C-axis product of resistivity and mean free path, density of states near the Fermi level, Fermi velocity and Young's modulus computed for a set of crystals that contain titanium

Listed below are 10 crystals that contain titanium with their c-axis product of resistivity and mean free path, density of states near the Fermi level, Fermi velocity and Young's modulus, all calculated with PBEsol using the unnamed code.

```
crystal,c-axis product of resistivity and mean free path (×10⁻¹⁶ Ω m²),DOS within 0.2 eV of the Fermi level (states/eV per atom),mean Fermi velocity (×10⁵ m/s),Young's modulus (GPa)
Ti2CO (R-3m),19.02,0.411,4.903,366.66
TiAgRuW (P4mm),47.38,0.556,3.432,185.92
HfTiPC (P3m1),16.30,0.586,3.003,168.71
Ti2AlMo (P4/mmm),15.90,0.660,3.559,162.76
TiIr3 (I4/mmm),8.47,0.727,3.864,472.87
TiNbC (R3m),8.24,0.732,3.335,92.23
Ti2AsC (R-3m),15.50,0.773,2.984,123.48
TiAlNiRh (P4mm),6.76,0.848,3.030,170.45
Ti2NiMo (P4/mmm),14.36,0.915,2.944,135.32
TiTaW2 (P4/mmm),4.53,1.192,4.914,181.94
```

The Young's modulus ranges from 92.23 GPa for TiNbC to 472.87 GPa for TiIr3. Most crystals with a higher Fermi velocity also show a higher Young's modulus. Compared with TiAlNiRh, Ti2AlMo goes against the tendency. Its Fermi velocity is higher (3.559 ×10⁵ m/s against 3.030 ×10⁵ m/s), but its Young's modulus is lower (162.76 GPa against 170.45 GPa). A similar exception appears for TiNbC relative to HfTiPC. Its Fermi velocity is higher (3.335 ×10⁵ m/s against 3.003 ×10⁵ m/s), while its Young's modulus is lower (92.23 GPa against 168.71 GPa).